### Results for crystals of four elements: density of states near the Fermi level and mean nearest-neighbour distance

Below are density of states near the Fermi level and mean nearest-neighbour distance for 8 crystals of four elements. These are calculated values, obtained with PBE in VASP 6.6.1. Unlike the other columns, the mean atomic mass follows directly from the formula.

| crystal | structure | DOS within 0.2 eV of the Fermi level (states/eV per atom) | mean atomic mass (u) | mean nearest-neighbour distance (Å) |
|---|---|---|---|---|
| TiNbVN3 | P3m1 | 0.447 | 39.0 | 2.134 |
| Ti3Nb2C2N3 | R3m | 0.416 | 39.5 | 2.167 |
| ZrTi2Nb2N5 | R3m | 0.398 | 44.3 | 2.181 |
| Sr2GaAuO4 | P4/mmm | 0.145 | 63.2 | 2.258 |
| CaZrPN | R3m | 0.160 | 44.1 | 2.466 |
| TiWSnTe6 | Cm | 0.506 | 124.0 | 2.790 |
| Cd2Sn2TeSe3 | Pmmm | 0.186 | 103.3 | 2.949 |
| Y2InPdSn4 | P4/mmm | 0.500 | 109.2 | 3.167 |

Of all crystals listed, Y2InPdSn4 has the largest mean nearest-neighbour distance (3.167 Å) and TiNbVN3 the smallest (2.134 Å). The mean nearest-neighbour distance and the mean atomic mass tend to increase together in this table. The tendency does not hold for CaZrPN and ZrTi2Nb2N5. Here CaZrPN has the larger mean nearest-neighbour distance, 2.466 Å against 2.181 Å, but a lower mean atomic mass, 44.1 u against 44.3 u.